Calculations with PET-OMat-S, carried out in UPET, gave the distance to the site's neighbours and change in volume per atom of 11 point defects in crystals that contain gadolinium shown in the table.

```
crystal    crystal structure                      defect  mean distance to neighbours (Å)  change in volume (%)
GdSb               rock salt  Pb-doped, cell of 32 atoms                             3.18                  0.17
GdYSb2                  R-3m  Ca-doped, cell of 28 atoms                             3.17                  0.57
GdCo5                 P6/mmm  Lu-doped, cell of 36 atoms                             3.02                 -0.61
GdPtBi          half-Heusler  Ag-doped, cell of 24 atoms                             3.00                 -0.11
GdP                rock salt                     6.25% S                             2.90                 -0.29
LiGdSe2                 R-3m  Zr-doped, cell of 28 atoms                             2.74                 -1.73
Gd2Zn6Ge3              P-62m                    16.7% Li                             2.63                 -0.96
GdBi2IO4              P4/mmm   Y-doped, cell of 32 atoms                             2.41                 -0.42
Gd2O3                  P-3m1   Y-doped, cell of 30 atoms                             2.40                 -0.40
GdGa3O6                   Cm                     8.33% N                             1.95                  0.98
GdVO4               I4_1/amd                       25% W                             1.87                  2.35
```

In this set of crystals, the change in volume per atom varied without any apparent dependence on the distance to the site's neighbours. Of the crystals in the table, Pb-doped GdSb had the largest distance to the site's neighbours (3.18 Å) and GdVO4 with 25% W the smallest distance to the site's neighbours (1.87 Å). The mean distance to the site's neighbours was 2.16 Å among the 4 crystals that contain oxygen and 2.95 Å among those that did not.